Crystals that contain hafnium: volume per atom and density

The volume per atom and density of 17 crystals that contain hafnium were calculated with PBE in CP2K 2026.2 and are tabulated below. Mean atomic masses derive from the formulas, not from the calculations.

| crystal | volume per atom (Å³) | mean atomic mass (u) | density (g/cm³) |
|---|---|---|---|
| HfSi4GeN8 (I-4) | 10.93 | 33.97 | 5.16 |
| HfTaO4 (I4_1/a) | 11.04 | 70.57 | 10.61 |
| HfNb2C3 (Immm) | 11.70 | 66.72 | 9.47 |
| HfSnO4 (P2_1/m) | 11.91 | 60.20 | 8.40 |
| Zr2HfCN2 (I4mm) | 12.35 | 66.83 | 8.98 |
| Hf2SiPbO8 (I-4m2) | 12.55 | 60.02 | 7.94 |
| HfSn3O8 (P2/m) | 12.74 | 55.22 | 7.20 |
| HfSnPb2O6 (Amm2) | 14.39 | 80.76 | 9.32 |
| HfTiSi2 (Pmn2_1) | 16.05 | 70.63 | 7.31 |
| Hf5P4C (R-3m) | 16.74 | 102.84 | 10.20 |
| Hf2SnC (P6_3/mmc) | 17.61 | 121.93 | 11.50 |
| Hf2SiGe (Pmmm) | 18.43 | 114.42 | 10.31 |
| Hf2Ge (I4/mcm) | 19.49 | 143.20 | 12.20 |
| HfSnSe4 (P4/mmm) | 25.41 | 102.18 | 6.68 |
| ZrHfSe4 (I-4m2) | 26.73 | 97.60 | 6.06 |
| SrHfSb2Te2 (P4mm) | 29.29 | 127.47 | 7.23 |
| ZrHfSe2S2 (C2) | 32.69 | 81.96 | 4.16 |

- The volume per atom ranges from 10.93 Å³ for HfSi4GeN8 to 32.69 Å³ for ZrHfSe2S2.
- A larger volume per atom tends to go with a higher mean atomic mass.
- Although the volume per atom of HfSn3O8 is larger than that of HfTaO4 (12.74 Å³ against 11.04 Å³), its mean atomic mass is lower (55.22 u against 70.57 u).
- The 3 crystals that contain selenium have a mean volume per atom of 28.28 Å³, the others one of 15.37 Å³.

Volumes obtained with PBE are usually slightly larger than measured ones, which makes the densities slightly too low.